### Mean nearest-neighbour distance and work function of films with (010) faces from calculation

Listed below are 13 films with (010) faces, each with its mean nearest-neighbour distance and work function as calculated with PBEsol in VASP.

\begin{tabular}{lrrrr}
\hline
crystal & crystal structure & film & mean nearest-neighbour distance (Å) & work function (eV) \\
\hline
SrCaSn(010) & Pnma & 7.7 Å & 3.1589 & 3.378 \\
LiBi2(010) & Cmcm & 22.9 Å & 3.1427 & 3.977 \\
CdAuSn8(010) & C222 & 17.7 Å & 2.8554 & 4.046 \\
WMo2(010) & Fmmm & 8.9 Å & 2.6573 & 4.806 \\
Al2SbAs(010) & Cm & 10.6 Å & 2.6385 & 4.349 \\
NbMo2(010) & Fmmm & 4.5 Å & 2.5765 & 4.530 \\
ZrWSi(010) & Ima2 & 9.4 Å & 2.5612 & 3.479 \\
Ga3SbAs2(010) & Imm2 & 6.2 Å & 2.4875 & 4.708 \\
VNi2(010) & Immm & 7.0 Å & 2.4480 & 4.615 \\
FeCo(010) & Cmmm & 12.0 Å & 2.3897 & 5.006 \\
Al2BAs3(010) & Imm2 & 5.7 Å & 2.2451 & 4.556 \\
Ta3CN2(010) & Amm2 & 4.5 Å & 2.0059 & 4.669 \\
Na3S2O4(010) & – & 8 Å, S at the surface & 1.7588 & 4.827 \\
\hline
\end{tabular}

Of the crystals listed, SrCaSn(010) has the largest mean nearest-neighbour distance, 3.1589 Å, and Na3S2O4(010) the smallest, 1.7588 Å. Broadly, the mean nearest-neighbour distance and the work function move in opposite directions, with some exceptions. One exception is WMo2(010): its mean nearest-neighbour distance is larger than that of Al2BAs3(010) (2.6573 Å against 2.2451 Å), yet its work function, 4.806 eV, is larger than that of Al2BAs3(010), 4.556 eV. Similar in mean nearest-neighbour distance (2.5765 Å and 2.5612 Å), the crystals NbMo2(010) and ZrWSi(010) nonetheless differ markedly in work function, at 4.530 eV and 3.479 eV.